### Distance to the site's neighbours, substitution energy and change in volume per atom, yttrium-doped crystals that contain oxygen

Table lists 9 yttrium-doped crystals that contain oxygen with distance to the site's neighbours, substitution energy and change in volume per atom, calculated with PBEsol in the unnamed plane-wave code.

```
crystal,crystal structure,defect,mean distance to neighbours (Å),substitution energy (eV),change in volume (%)
ScAlIn2O6,R3,"Y-doped, cell of 40 atoms",2.215,-0.94,3.65
ZrHf3O8,P-42m,"Y-doped, cell of 48 atoms",2.235,2.28,0.91
ZrO2,P4_2/nmc,"Y-doped, cell of 24 atoms",2.272,2.20,1.98
LiNbO3,R3c,"Y-doped, cell of 40 atoms",2.213,3.84,2.74
SrSc2O4,Cmcm,"Y-doped, cell of 42 atoms",2.354,-0.63,-1.38
CaRuO3,P6_322,"Y-doped, cell of 30 atoms",2.283,-1.69,-0.79
SrO2,Cmcm,"Y-doped, cell of 36 atoms",2.367,-1.57,-1.54
La2Ti2O7,Cmc2_1,"Y-doped, cell of 44 atoms",2.670,-0.21,-0.94
MgVO2,C2/m,"Y-doped, cell of 32 atoms",2.250,0.49,2.52
```

Y-doped La2Ti2O7 has the largest distance to the site's neighbours in the table, 2.670 Å. Y-doped LiNbO3 has the smallest, 2.213 Å. Crystals with a larger distance to the site's neighbours mostly have a smaller change in volume per atom. Counterexample: distance to the site's neighbours of Y-doped ScAlIn2O6 is larger than that of Y-doped LiNbO3 (2.215 Å, 2.213 Å), yet the change in volume per atom of Y-doped ScAlIn2O6 is larger (3.65 %, 2.74 %). Pair Y-doped ZrO2/Y-doped CaRuO3. Distance to the site's neighbours: 2.272 Å/2.283 Å, nearly equal. Change in volume per atom: 1.98 %/-0.79 %, clearly apart.

Defect energies: neutral defects, atoms exchanged with the pure elements.